## Formation energy and mean nearest-neighbour distance of crystals that contain tungsten

What follows are the calculated formation energy and mean nearest-neighbour distance of 8 crystals that contain tungsten. The method was PET-OMat-S, and the program was UPET.

| crystal | structure | formation energy (eV/atom) | mean nearest-neighbour distance (Å) |
|---|---|---|---|
| CrWN2 | Imm2 | -0.4461 | 2.0900 |
| AgW3 | Cu3Au type | 0.5269 | 2.8389 |
| TaW5 | P2/m | -0.0540 | 2.7502 |
| CoPtW2 | Pmm2 | -0.0658 | 2.6952 |
| NbWCN | I-4m2 | -0.2491 | 2.1860 |
| NbW3 | R-3m | -0.0445 | 2.7787 |
| WMoSiC | P3m1 | -0.0905 | 2.2915 |
| NbW2 | Fmmm | -0.0416 | 2.7502 |

- The formation energy is highest for AgW3 (0.5269 eV/atom) and lowest for CrWN2 (-0.4461 eV/atom).
- Crystals with a higher formation energy tend to have a larger mean nearest-neighbour distance as well.
- Compare NbW2 with NbW3. The formation energy is -0.0416 eV/atom for NbW2 and -0.0445 eV/atom for NbW3. The mean nearest-neighbour distance is 2.7502 Å for NbW2 and 2.7787 Å for NbW3. So NbW2 has the higher formation energy but the smaller mean nearest-neighbour distance.